Table of minimum direct gaps for crystals of space group Cm

For this report I calculated the minimum direct gaps of 9 crystals of space group Cm with r2SCAN+rVV10, using VASP, and the results are collected in the table. All structures were taken from an earlier relaxation with rev-vdW-DF2. The mean atomic mass follows from the formula of each crystal and was not obtained from the calculations.

| crystal | minimum direct gap (eV) | mean atomic mass (u) |
|---|---|---|
| GeSb2Te3Se | 0.25 | 111.1 |
| GaB3P2N2 | 0.64 | 24.0 |
| Ti2Tl2AsPSe10 | 0.88 | 87.5 |
| Mo4Te7S | 0.88 | 109.1 |
| AlB3P2N2 | 1.00 | 18.7 |
| Ge8Se7S | 1.13 | 72.9 |
| CdSn3O4 | 1.15 | 66.6 |
| AlB5P2N4 | 1.46 | 16.6 |
| AlBN2 | 2.61 | 16.5 |

In general I found that a larger minimum direct gap goes together with a lower mean atomic mass, but not in every case. For Ge8Se7S and GaB3P2N2, the relation is reversed. The minimum direct gap of Ge8Se7S is larger (1.13 eV against 0.64 eV), but its mean atomic mass is higher (72.9 u against 24.0 u). If I only take the 3 crystals that contain aluminium, the mean minimum direct gap is 1.69 eV. The other crystals give a mean of 0.82 eV.